### Computed data for crystals with the antifluorite structure: formation energy and lattice parameter a

Listed below are the formation energy and lattice parameter a of 9 crystals with the antifluorite structure. All values were calculated with PBE in SIESTA 5.4.2.

| crystal | formation energy (eV/atom) | a (Å) |
|---|---|---|
| Cu2Ru | 0.99 | 5.742 |
| Ag2Ru | 1.10 | 6.226 |
| In2Sn | 0.05 | 7.301 |
| Be2Sn | 0.71 | 5.800 |
| Ca2Sn | −0.63 | 7.564 |
| Mg2Sn | −0.18 | 6.824 |
| Si2Sn | 0.74 | 6.582 |
| Co2Ru | 0.86 | 5.546 |
| Ni2Ru | 0.84 | 5.604 |

In general, the formation energy is lower for crystals whose lattice parameter a is larger. Ag2Ru runs against this tendency: its lattice parameter a is larger than that of Ni2Ru (6.226 Å vs. 5.604 Å), but its formation energy is higher (1.10 eV/atom vs. 0.84 eV/atom). The lattice parameter a grows at each step along Be2Sn 5.800 Å, Mg2Sn 6.824 Å, Ca2Sn 7.564 Å, in which one element moves down its group.